### Elemental crystals: bulk modulus, Poisson's ratio and volume per atom

For 16 elemental crystals we compute the bulk modulus, Poisson's ratio and volume per atom with LDA, using SIESTA 5.4.2, and collect the results in the table below.

| crystal | structure | bulk modulus (GPa) | Poisson's ratio | volume per atom (Å³) |
|---|---|---|---|---|
| Sn | P6_3/mmc | 46.2 | 0.276 | 34.29 |
| In | hcp | 49.0 | 0.471 | 24.74 |
| Fe | bcc | 260.4 | 0.302 | 10.50 |
| Si | Cmcm | 82.0 | 0.263 | 21.45 |
| Sn | I4/mmm | 58.2 | 0.395 | 26.21 |
| Ge | diamond | 68.0 | 0.220 | 22.77 |
| In | fcc | 50.9 | 0.464 | 24.60 |
| Bi | Pm-3m | 57.5 | 0.345 | 33.15 |
| Si | P6_3/mmc | 93.5 | 0.234 | 19.96 |
| Mg | fcc | 41.6 | 0.307 | 21.65 |
| Si | Pm-3m | 102.4 | 0.377 | 15.71 |
| Te | C2/m | 60.8 | 0.417 | 31.41 |
| As | Cmce | 40.4 | 0.288 | 21.78 |
| Ti | fcc | 125.8 | 0.381 | 16.08 |
| As | R-3m | 59.8 | 0.215 | 21.34 |
| Nb | Fd-3m | 189.2 | 0.382 | 17.97 |

The volume per atom spans a range from 10.50 Å³ for Fe to 34.29 Å³ for Sn (P6_3/mmc). On the whole, the volume per atom falls as the bulk modulus rises, although the trend admits exceptions. Te and Mg depart from the trend. With a bulk modulus of 60.8 GPa, Te exceeds Mg (41.6 GPa), yet the volume per atom of Te, 31.41 Å³, is larger than that of Mg, 21.65 Å³.